## Table: band gaps of crystals that contain phosphorus

We look at 10 crystals that contain phosphorus. Their band gaps were calculated with r2SCAN+D3(BJ). The code was the unnamed code. These calculations start from structures relaxed with PBEsol. The mean atomic mass does not depend on the method. It follows from the formula.

```
crystal        structure  band gap (eV)  mean atomic mass (u)
Ba2Ag2BiP          P-6m2           0.00                   122
AlIn4As3P2         I-4m2           0.93                    77
AlGaIn2As3P           Cm           0.99                    73
Ga2In3As2P3          R3m           0.53                    73
AlGa2In3As3P3         Cm           0.69                    69
GaIn3P4               Cm           1.16                    67
Al4Ga4As5P3           Pm           1.48                    53
Al3InAs2P2            C2           1.89                    51
VPF                 Cmmm           0.00                    34
Al3PN2              P3m1           0.00                    23
```

For the 6 crystals that contain arsenic, the mean band gap comes to 1.08 eV. For all other crystals, it comes to 0.29 eV. Knowing the mean atomic mass of a crystal here does not help to guess its band gap.